Calculated band gap, density and mean nearest-neighbour distance of crystals of space group R-3 that contain selenium

This table collects the calculated band gap, density and mean nearest-neighbour distance of 12 crystals of space group R-3 that contain selenium. VASP serves for all calculations, which use r2SCAN.

```json
[
  {"crystal": "ScCu3Se3", "band gap (eV)": 1.04, "density (g/cm³)": 6.1, "mean nearest-neighbour distance (Å)": 2.4529},
  {"crystal": "TlMo6Se8", "band gap (eV)": 0.00, "density (g/cm³)": 7.0, "mean nearest-neighbour distance (Å)": 2.5776},
  {"crystal": "Mg6TeSeO12", "band gap (eV)": 3.42, "density (g/cm³)": 4.3, "mean nearest-neighbour distance (Å)": 1.9038},
  {"crystal": "Li2MoGeSe6", "band gap (eV)": 0.00, "density (g/cm³)": 5.3, "mean nearest-neighbour distance (Å)": 2.5323},
  {"crystal": "CoNiSe3", "band gap (eV)": 0.00, "density (g/cm³)": 7.0, "mean nearest-neighbour distance (Å)": 2.3625},
  {"crystal": "WSeO6", "band gap (eV)": 1.77, "density (g/cm³)": 6.9, "mean nearest-neighbour distance (Å)": 1.7951},
  {"crystal": "AlInSe3", "band gap (eV)": 0.66, "density (g/cm³)": 5.4, "mean nearest-neighbour distance (Å)": 2.5721},
  {"crystal": "W3SeO12", "band gap (eV)": 2.27, "density (g/cm³)": 7.2, "mean nearest-neighbour distance (Å)": 1.8469},
  {"crystal": "LaScB2Se6", "band gap (eV)": 1.83, "density (g/cm³)": 4.4, "mean nearest-neighbour distance (Å)": 2.1347},
  {"crystal": "WSe3O12", "band gap (eV)": 1.44, "density (g/cm³)": 6.3, "mean nearest-neighbour distance (Å)": 1.8038},
  {"crystal": "PdPt3Se8", "band gap (eV)": 0.00, "density (g/cm³)": 9.3, "mean nearest-neighbour distance (Å)": 2.5502},
  {"crystal": "Mg6WSeO12", "band gap (eV)": 3.50, "density (g/cm³)": 4.8, "mean nearest-neighbour distance (Å)": 1.9030}
]
```

A larger mean nearest-neighbour distance mostly goes with a smaller band gap in this set. One exception is Mg6TeSeO12: its mean nearest-neighbour distance is larger than that of WSeO6 (1.9038 Å against 1.7951 Å), yet its band gap is larger (3.42 eV against 1.77 eV). Another exception involves CoNiSe3 and AlInSe3. Here AlInSe3 shows the larger mean nearest-neighbour distance, 2.5721 Å against 2.3625 Å, and nevertheless a larger band gap, 0.66 eV against 0.00 eV for CoNiSe3.